In this section I turn to 16 films with (10-10) faces. Their surface energy, density of states near the Fermi level and work function, as listed below, come from calculations with PBEsol that I carried out in CP2K.

```
crystal,crystal structure,film,surface energy (J/m²),DOS within 0.2 eV of the Fermi level (states/eV per atom),work function (eV)
Au5Sn(10-10),R32,8.8 Å,1.0,0.29,4.98
FePd(10-10),NiAs type,4.6 Å,1.8,0.65,4.85
NbW2(10-10),P-3m1,15.6 Å,3.7,0.67,4.28
RhPb(10-10),P6/mmm,16.4 Å,1.2,0.54,4.18
Hf2TaC3(10-10),P-3m1,11.1 Å,4.0,0.33,3.94
Pd(10-10),P6_3/mmc,9.5 Å,1.8,2.14,5.33
NiAs(10-10),NiAs type,12.7 Å,1.0,0.63,4.76
VP(10-10),NiAs type,10.7 Å,2.0,0.87,5.00
Sr(10-10),hcp,10.9 Å,0.4,1.33,2.52
Ag(10-10),P6_3/mmc,7.4 Å,1.1,0.27,4.57
PdPtSi(10-10),P-62m,22.2 Å,2.0,0.22,4.95
ZrRuAs(10-10),P-62m,22.7 Å,2.3,0.65,3.78
HfTa2C3(10-10),P-3m1,11.0 Å,4.2,0.28,4.56
ScHf2C3(10-10),P-3m1,11.3 Å,3.9,0.36,4.06
WB2(10-10),P6_3/mmc,10.1 Å,3.6,0.22,4.60
Hf2S(10-10),P6_3/mmc,5.8 Å,2.3,1.21,4.03
```

I have looked for a pattern linking surface energy and density of states near the Fermi level in these data and found none that is clear.